### Tabulated effective electron mass and mean nearest-neighbour distance of sheets that contain selenium

The table below lists the effective electron mass and mean nearest-neighbour distance of 8 sheets that contain selenium, calculated with rVV10 in the unnamed code.

| crystal | form | electron mass (mₑ) | mean nearest-neighbour distance (Å) |
|---|---|---|---|
| MoSe2 | 4 layers | 0.73 | 2.57 |
| ScSiSe3 | single layer | 0.65 | 2.40 |
| Al2Se5 | 2 layers | 0.26 | 2.45 |
| GeSe | 2 layers | 0.18 | 2.59 |
| AlGa2In3Se6 | single layer | 0.17 | 2.59 |
| In2SeS | 4 layers | 0.15 | 2.63 |
| Bi3SbTe5Se | single layer | 0.09 | 3.03 |
| PbAs2Te2Se2 | 2 layers | 0.08 | 2.91 |

- Among these crystals, Bi3SbTe5Se has the largest mean nearest-neighbour distance, at 3.03 Å, and ScSiSe3 the smallest, at 2.40 Å.
- A crystal with a larger effective electron mass usually has a smaller mean nearest-neighbour distance, with some exceptions.
- One counterexample is MoSe2, whose effective electron mass of 0.73 mₑ is larger than that of ScSiSe3 (0.65 mₑ). Its mean nearest-neighbour distance of 2.57 Å is nevertheless larger than the 2.40 Å found for ScSiSe3.